### The formation energies of crystals that contain palladium

In this table you will find 10 crystals that contain palladium. I computed their formation energies with PBEsol, running the unnamed code. Unlike the other values, the mean atomic mass follows from the chemical formula and not from the calculations.

| crystal | structure | mean atomic mass (u) | formation energy (eV/atom) |
|---|---|---|---|
| NiCuPd4Sn2 | Pmmm | 98.17 | -0.3952 |
| HfTiPd6 | P4/mmm | 108.11 | -0.7791 |
| PdMoGe2 | P2_1 | 86.91 | -0.2838 |
| Sr2MgPd2 | C2/c | 82.48 | -0.5517 |
| Pd3Se2 | R32 | 95.44 | -0.3020 |
| PdSnS | Pca2_1 | 85.73 | -0.5732 |
| Al2Pd9Ge | P4/mmm | 90.36 | -0.5578 |
| Pd6Te5Se | R32 | 112.96 | -0.3567 |
| CaZn5CdPd5 | P3m1 | 84.29 | -0.3240 |
| Pd4Si3Ge | Pm | 72.82 | -0.5907 |

In this set, the mean atomic mass and the formation energy appear to vary independently of each other. At one end of the range in formation energy stands PdMoGe2 with -0.2838 eV/atom, at the other HfTiPd6 with -0.7791 eV/atom. A near match in mean atomic mass, 85.73 u for PdSnS and 84.29 u for CaZn5CdPd5, does not carry over to the formation energy, which is -0.5732 eV/atom and -0.3240 eV/atom.